## Maximum zone-centre phonon frequency without LO shift, minimum optical phonon frequency and lattice parameter a across crystals of space group Pmm2 that contain selenium

This table holds maximum zone-centre phonon frequency without LO shift, minimum optical phonon frequency and lattice parameter a for 11 crystals of space group Pmm2 that contain selenium. The values come from SevenNet-l3i5 calculations in SevenNet 0.13.0.

```
crystal      max. phonon at Γ, no LO shift (cm⁻¹)  min. optical phonon at Γ (cm⁻¹)  a (Å)
TiPbSeO2                                      785                              -88  3.692
Fe4TeSe3                                      333                              -57  3.905
Cd8Te3Se3S2                                   256                              -98  3.909
CsGaTeSe                                      213                               31  4.111
Mg2Cd2TeSe3                                   266                               36  4.396
CsScTeSe                                      228                               32  4.461
Na2Mg2SiSe                                    389                              -46  4.470
MgHgTeSe                                      246                               31  4.519
Zr2HfNbSe8                                    235                              -31  4.616
Ta3SbSe10                                     259                             -137  4.914
W3SeO12                                      1023                             -100  5.322
```

The largest lattice parameter a belongs to W3SeO12, the smallest to TiPbSeO2. The lattice parameter a does not follow the minimum optical phonon frequency in any clear way here.

Negative entries in the phonon table stand for imaginary frequencies and indicate that the structure is unstable in this form.